# Calculation of defect formation energy, density of states near the Fermi level and outward shift of the neighbours for point defects in crystals that contain copper

For 9 point defects in crystals that contain copper, the defect formation energy, density of states near the Fermi level and outward shift of the neighbours were calculated with r2SCAN using the unnamed plane-wave code, and the values are given below.

```
crystal,crystal structure,defect,defect formation energy (eV),DOS within 0.4 eV of the Fermi level (states/eV per atom),mean outward shift of neighbours (Å)
Cu4Pd,I4/m,"Pd vacancy, cell of 29 atoms",1.55,0.30,-0.06
Al3Cu,C2/m,"Cu-on-Al antisite (next to 9 Al and 3 Cu), cell of 48 atoms",-0.28,0.33,-0.04
MgAl2Cu,Cmcm,"Al vacancy, cell of 31 atoms",1.76,0.29,-0.03
Zr5CuSn3,P6_3/mcm,"Sn vacancy, cell of 35 atoms",4.05,0.82,-0.03
Cu6SeS5,P3m1,"Cu vacancy (site 6 of 6), cell of 35 atoms",0.97,0.38,-0.02
Cu2AuPd6Sn3,Pmmm,"Cu vacancy, cell of 23 atoms",0.35,0.38,-0.01
CuAu5Sn6,R-3,"Sn vacancy, cell of 23 atoms",1.09,0.35,0.00
SrCaCu2P2,P-3m1,"Cu vacancy, cell of 23 atoms",0.61,0.16,0.05
YCu,CsCl type,"Cu-on-Y antisite, cell of 32 atoms",2.15,0.65,0.07
```

For the Cu-on-Y antisite in YCu an outward shift of the neighbours of 0.07 Å was obtained, the largest in the set, and for the Pd vacancy in Cu4Pd one of -0.06 Å, the smallest. No consistent trend of the outward shift of the neighbours with the density of states near the Fermi level could be identified in the table.

Neutral defects are considered throughout, with energies referred to the pure elements as the source and sink of the exchanged atoms.